This table holds calculated band gaps for 9 crystals that contain oxygen. The method was MS2, and the program was VASP. Structures come from an earlier relaxation with PBE+D3(BJ). The mean atomic mass is not a calculated result. It follows from the formula.

| crystal | band gap (eV) | mean atomic mass (u) |
|---|---|---|
| LuAlO3 (P3m1) | 3.32 | 50 |
| HfSb2H2O6 (P-3m1) | 3.26 | 47 |
| TiSb2H2O6 (P-3m1) | 2.67 | 35 |
| AgAsH4O4 (P2/m) | 0.99 | 25 |
| AgSbH4O4 (P2/m) | 0.77 | 30 |
| Sb2Te2O (P4/nmm) | 0.00 | 103 |
| TiAlO3 (P3m1) | 0.00 | 25 |
| TiAl2PbO6 (P-3m1) | 0.00 | 41 |
| Sb2Se2O (P4/nmm) | 0.00 | 83 |

Sorting by band gap does not sort the mean atomic mass in any clear way. The 4 crystals that contain hydrogen have a mean band gap of 1.92 eV. The rest average 0.66 eV.